Listed below are 10 crystals of three elements with their minimum direct gaps, as calculated with revM11 in VASP. Structural relaxation had been carried out earlier with a different method, r2SCAN. Mean atomic masses were taken from the composition given by each formula and were not part of the calculated results.

| crystal | structure | minimum direct gap (eV) | mean atomic mass (u) |
|---|---|---|---|
| MgZn3Te4 | P3m1 | 6.48 | 91.36 |
| MgZn3S4 | P3m1 | 8.47 | 43.59 |
| BeCd2Se3 | P3m1 | 6.30 | 78.46 |
| MgZn3Se4 | P3m1 | 7.09 | 67.04 |
| Si2BP | I-42d | 5.00 | 24.49 |
| Al6SbP5 | P3m1 | 5.62 | 36.54 |
| MgCd2Se3 | P3m1 | 6.25 | 81.01 |
| Ga6SbP5 | P3m1 | 4.69 | 57.91 |
| BSi2As | I-42d | 4.58 | 35.48 |
| In6SbP5 | P3m1 | 4.09 | 80.46 |

Of the crystals listed, MgZn3S4 had the largest minimum direct gap, 8.47 eV, and In6SbP5 had the smallest minimum direct gap, 4.09 eV. Between the mean atomic mass and the minimum direct gap, the table revealed no consistent tendency. For MgCd2Se3 the mean atomic mass came to 81.01 u and for In6SbP5 to 80.46 u, almost the same, yet the minimum direct gap was 6.25 eV for MgCd2Se3 and 4.09 eV for In6SbP5.